Listed below are 7 single layers that contain sulfur with their band gap and effective hole mass. All values were calculated with GLLB-SC, using GPAW 26.7.0. The structures had been relaxed beforehand with PBE.

```
crystal	band gap (eV)	hole mass (mₑ)
GeSeS	0.47	0.643
InGe2SbS5	1.42	0.819
ZrSeS	1.46	0.244
Mo2Te2SeS	1.67	2.124
ZrHfS4	2.39	0.315
Mg2SiSe6S	2.51	0.564
In6Se5S	2.62	4.276
```

There is no clear relation between the band gap and the effective hole mass in this table. In6Se5S has the largest band gap in the table, at 2.62 eV, and GeSeS the smallest, at 0.47 eV.